**Band gaps of crystals that contain germanium**

This brief covers 8 crystals that contain germanium. Their band gaps were calculated with WC, run in SIESTA 5.4.2. The geometries used were relaxed with HSE06 in advance. The mean atomic mass is fixed by the formula and does not depend on the calculations. Measured band gaps are usually larger than those calculated with WC.

```
crystal     structure  band gap (eV)  mean atomic mass (u)
Zn4SiGeO8         I-4           2.39                 35.02
MgCu2GeSe4        I-4           0.33                 67.49
CdCu2GeSe4        I-4           0.00                 78.50
CdCu2GeS4       I-42m           0.53                 55.05
CdCu2GeS4        Aem2           0.33                 55.05
CdCu2GeS4         I-4           0.66                 55.05
Zn2GeO4         I-42d           2.00                 38.20
CdCu2GeS4          P1           0.42                 55.05
```

The band gap of Zn4SiGeO8 is the largest in the table, at 2.39 eV, and that of CdCu2GeSe4 the smallest, at 0.00 eV. On the whole, the mean atomic mass falls as the band gap rises.